Notes on maximum atomic spin moment, substitution energy and change in volume per atom in point defects in crystals that contain zinc

Calculated maximum atomic spin moment, substitution energy and change in volume per atom for 12 point defects in crystals that contain zinc (PBEsol, the unnamed code).

| crystal | crystal structure | defect | max. spin moment of an atom (μB) | substitution energy (eV) | change in volume (%) |
|---|---|---|---|---|---|
| ZnTe | zinc blende | Mn-doped, cell of 32 atoms | 4.22 | 1.002 | 0.429 |
| Cu2ZnSnS4 | I-4 | Co-doped, cell of 32 atoms | 1.93 | 1.164 | -0.988 |
| Zn2CdO3 | Imm2 | Cu-doped, cell of 30 atoms | 0.57 | 2.559 | -0.344 |
| ZnSiO3 | Imm2 | N-doped, cell of 50 atoms | 0.47 | 4.258 | 0.346 |
| Zn2CuAs2O8 | P-1 | Sn-doped, cell of 26 atoms | 0.43 | 1.310 | 1.169 |
| MgZn6CdO8 | Cm | N-doped, cell of 32 atoms | 0.33 | 4.693 | 0.019 |
| Mg2ZnCd2S5 | Imm2 | As-doped, cell of 30 atoms | 0.33 | 3.032 | 1.004 |
| MgZn7O8 | P3m1 | P-doped, cell of 48 atoms | 0.25 | 4.710 | 2.346 |
| ZnO | rock salt | P-doped, cell of 54 atoms | 0.23 | 5.433 | 2.641 |
| ZnAg2SiS4 | Pc | As-doped, cell of 32 atoms | 0.22 | 1.964 | 0.776 |
| Zn2CdS3 | I-4m2 | As-doped, cell of 30 atoms | 0.21 | 2.452 | 0.822 |
| MgZn4Se4S | R3m | Bi-doped, cell of 30 atoms | 0.21 | 2.242 | 3.425 |

In crystals whose change in volume per atom is larger, the maximum atomic spin moment is mostly smaller. Sn-doped Zn2CuAs2O8 goes against this: its change in volume per atom is larger than that of As-doped ZnAg2SiS4 (1.169 % against 0.776 %), yet its maximum atomic spin moment of 0.43 μB is larger than the 0.22 μB of As-doped ZnAg2SiS4. P-doped MgZn7O8 and As-doped Zn2CdS3 likewise break the pattern. Although the change in volume per atom of P-doped MgZn7O8 is larger (2.346 % against 0.822 %), its maximum atomic spin moment is larger (0.25 μB against 0.21 μB). Defects are neutral. Energies refer to atoms exchanged with the pure elements.